## Formation energy, minimum direct gap and volume per atom, crystals that contain aluminium

Formation energy, minimum direct gap and volume per atom of 14 crystals that contain aluminium, from PBE calculations in GPAW.

```
crystal,structure,formation energy (eV/atom),minimum direct gap (eV),volume per atom (Å³)
NaAlAsI,Fmmm,-0.5040,1.4,28.22
Al6Sb2As3P,Cm,-0.3795,1.0,25.10
ScAlP2,R3m,-0.7567,1.9,23.44
BaAlGeH,P3m1,-0.5170,1.2,21.81
CsAlH4,Cmc2_1,-0.1604,2.9,16.95
AlPO4,P2_1,-2.5633,5.5,16.17
Al3BiAs2O12,C2,-1.7627,1.9,15.30
ScAlBi2O6,R3,-2.1834,3.0,12.78
ScAlN2,R3m,-1.3576,3.2,12.64
Sc3AlO6,R3,-3.3419,4.5,11.03
LuAl2BiO6,R3,-2.5883,3.1,10.94
AlH2F,P4/mmm,-1.1273,3.8,10.72
TaAlO4,P-4m2,-2.6735,3.0,10.10
Al2TeO6,P4_2/mnm,-2.1231,2.0,9.96
```

Crystals with a larger volume per atom mostly have a higher formation energy. For AlPO4 the volume per atom is larger than for AlH2F (16.17 Å³, 10.72 Å³), but the formation energy is lower (-2.5633 eV/atom, -1.1273 eV/atom). NaAlAsI tops the table in volume per atom with 28.22 Å³, and Al2TeO6 comes last with 9.96 Å³. These calculations do not show whether all of these crystals can be made. Some exist only on paper.